Crystals that contain magnesium and their shear modulus and elastic constant C12

Set out below are the shear modulus and elastic constant C12 of 20 crystals that contain magnesium. Every value was calculated with UPET 0.3.1, using PET-OMat-S.

```
crystal       structure  shear modulus (GPa)  C12 (GPa)
Mg3CdTe3Se       P4/mmm                 30.5         30
Mg2ZnNiSn2          R3m                 28.2         40
MgHfCu2O4         P-6m2                 25.5        132
Mg4ZnCdO6         P-3m1                 74.2         91
MgZn4Se5            R3m                 24.3         36
Mg3Pd        Cu3Au type                 21.2         58
Mg2Pb3Se2S3         R3m                 27.4         37
MgMn3Te4          P-43m                 11.5         34
MgHfHg6           P-6m2                  6.2         61
SrYMg4           P6_3mc                 16.7         23
MgGeP2            I-42d                 33.3         46
Na3YMgSe4         P-43m                  6.8         31
MgAl2O4          spinel                102.2        137
Mg6Zn2BN         P4/mmm                 33.5         27
Mg2CrB6          P6/mmm                136.9         82
MgZnCd2S4          P3m1                 19.8         44
MgCd3Te4          P-43m                 12.4         30
Ca2MgNiO6        P4/mmm                 19.6         60
LiMgP            P4/nmm                 45.6         14
MgZn2CdS4          P3m1                 22.8         45
```

Of the crystals in the table, Mg2CrB6 has the highest shear modulus, at 136.9 GPa, and MgHfHg6 the lowest, at 6.2 GPa. Knowing the shear modulus of a crystal in this set would tell one little about its elastic constant C12.